The table lists mean nearest-neighbour distance and maximum zone-centre phonon frequency without LO shift for 8 crystals of three elements. All values were calculated with MACE-MPA-0 in MACE.

```
crystal,mean nearest-neighbour distance (Å),"max. phonon at Γ, no LO shift (cm⁻¹)"
VGe2Sn (Pmm2),2.5937,276.46
HfNbSe4 (P-4m2),2.6773,180.81
ScPdIr (Imma),2.7609,246.76
ZrHfMo4 (F-43m),2.8315,211.83
GaAuS2 (P3m1),2.3386,330.70
ZnPbCl6 (R-3),2.5171,251.06
TaNb3C4 (Imm2),2.2722,524.13
HfGeN2 (P4/mmm),2.2539,295.82
```

The trend is negative. A higher maximum zone-centre phonon frequency without LO shift usually comes with a smaller mean nearest-neighbour distance. Not every pair fits. For VGe2Sn, the maximum zone-centre phonon frequency without LO shift is 276.46 cm⁻¹, higher than the 251.06 cm⁻¹ of ZnPbCl6. Its mean nearest-neighbour distance of 2.5937 Å is larger than the 2.5171 Å of ZnPbCl6. ZrHfMo4 has the largest mean nearest-neighbour distance in the table: 2.8315 Å. HfGeN2 has the smallest: 2.2539 Å.